### Point defects in crystals that contain silicon compared by maximum gap near the Fermi level and maximum atomic spin moment

Using GPAW 26.7.0 and HSE06@PBE, I worked out the maximum gap near the Fermi level and maximum atomic spin moment of 11 point defects in crystals that contain silicon. The results are gathered in the table. The atomic positions and cells had been relaxed with LDA before I ran these calculations.

```
crystal    crystal structure                                               defect  max. gap near the Fermi level (eV)  max. spin moment of an atom (μB)
SiGeO4                    Pc                            B-doped, cell of 24 atoms                                 5.1                             0.193
Li2Si2O5                Ccc2                            N-doped, cell of 36 atoms                                 3.8                             0.258
MgSiO3                  C2/m                            N-doped, cell of 30 atoms                                 3.2                             0.271
Si2CO6                    C2                                              4.17% N                                 4.6                             0.285
SiO2                  P3_121                     H interstitial, cell of 28 atoms                                 4.4                             0.183
MgSiN2                Pna2_1                            C-doped, cell of 32 atoms                                 3.4                             0.194
Si3SnO8                 Cmmm                                              12.5% N                                 3.0                             0.269
Mg2SiSnN4                I-4                     N interstitial, cell of 33 atoms                                 2.2                             0.203
TaAlSi2O8              I-4m2           Si vacancy (site 2 of 2), cell of 23 atoms                                 2.8                             0.646
Si3N4                  I-43d                            C-doped, cell of 28 atoms                                 2.4                             0.220
SiGeN2O                   Cm  N vacancy (next to 2 Ge and 1 Si), cell of 29 atoms                                 1.9                             0.119
```

In this table I find no clear connection between the maximum atomic spin moment and the maximum gap near the Fermi level. On average, the maximum gap near the Fermi level is 2.5 eV for the 4 crystals that contain nitrogen and 3.8 eV for the rest. The largest maximum gap near the Fermi level in the table belongs to B-doped SiGeO4, at 5.1 eV, and the smallest to the N vacancy in SiGeN2O, at 1.9 eV. The maximum atomic spin moment barely separates B-doped SiGeO4 (0.193 μB) from C-doped MgSiN2 (0.194 μB). The maximum gap near the Fermi level does, at 5.1 eV against 3.4 eV.